### Crystals that contain scandium: effective electron mass, band gap and effective hole mass

Calculations with PBEsol in SIESTA 5.4.2 gave the effective electron mass, band gap and effective hole mass listed here for 15 crystals that contain scandium.

```
crystal               electron mass (mₑ)  band gap (eV)  hole mass (mₑ)
YSc2InN4 (I-4m2)                    0.27           0.63           0.321
Y2ScInN4 (I-4m2)                    0.29           0.70           0.408
YScAlN3 (C2/c)                      0.29           0.45           0.411
Sc5In2N7 (Immm)                     0.32           0.82           0.454
Y2Sc2InN5 (P1)                      0.34           0.67           0.534
Sc4In3N7 (R3m)                      0.48           0.76           0.427
ScPO4 (Cmmm)                        0.49           1.06           1.796
Sc3AlN4 (P-43m)                     0.51           2.47           1.846
Sc3InO6 (Cm)                        0.59           3.36           2.551
La2ScAlO6 (I4/m)                    0.66           3.46           0.959
ScAgS2 (P3m1)                       0.80           1.33           0.429
LuScAl2O6 (I-42m)                   1.16           3.02           1.107
ScAgSe2 (P2_12_12_1)                1.16           0.65           0.528
LaScO3 (Pnma)                       1.19           3.93           1.013
Sc2AlB3N6 (P31m)                    1.19           2.27           1.233
```

Where the effective hole mass is larger, the band gap is mostly larger too. Compare ScPO4 and La2ScAlO6: the effective hole mass is 1.796 mₑ for ScPO4 and 0.959 mₑ for La2ScAlO6, while the band gap is 1.06 eV and 3.46 eV. So the crystal with the larger effective hole mass here has the smaller band gap. At 3.93 eV, the band gap of LaScO3 is the largest in the table. The smallest is that of YScAlN3, at 0.45 eV.